## Density of states near the Fermi level and work function across a set of films with (0001) faces

For 9 films with (0001) faces the table gives density of states near the Fermi level and work function. The numbers were calculated with PBE, run in Quantum ESPRESSO 7.5.

| crystal | crystal structure | film | DOS within 0.2 eV of the Fermi level (states/eV per atom) | work function (eV) |
|---|---|---|---|---|
| Au(0001) | hcp | 12.2 Å | 0.3 | 5.3 |
| Sn(0001) | P6_3/mmc | 15.4 Å, H-capped | 0.0 | 4.5 |
| In3Ni2(0001) | P-3m1 | 16.1 Å | 0.4 | 4.2 |
| Ag3Ge2(0001) | – | 12 Å, Ge at the surface | 0.4 | 4.2 |
| Sc3Cd(0001) | P6_3/mmc | 15.6 Å | 1.7 | 3.7 |
| La(0001) | hcp | 18.2 Å | 2.1 | 3.2 |
| Zr(0001) | P6/mmm | 11.5 Å | 1.2 | 3.3 |
| Co(0001) | hcp | 10.1 Å | 1.0 | 4.9 |
| In(0001) | P6_3/mmc | 8.3 Å | 0.6 | 3.9 |

The highest density of states near the Fermi level belongs to La(0001), at 2.1 states/eV per atom, and the lowest density of states near the Fermi level to Sn(0001), at 0.0 states/eV per atom. Density of states near the Fermi level and work function roughly move against each other: where the density of states near the Fermi level is higher, the work function is mostly smaller. Take Co(0001) and In3Ni2(0001): the density of states near the Fermi level is higher for Co(0001) (1.0 states/eV per atom against 0.4 states/eV per atom), but the work function is larger (4.9 eV against 4.2 eV).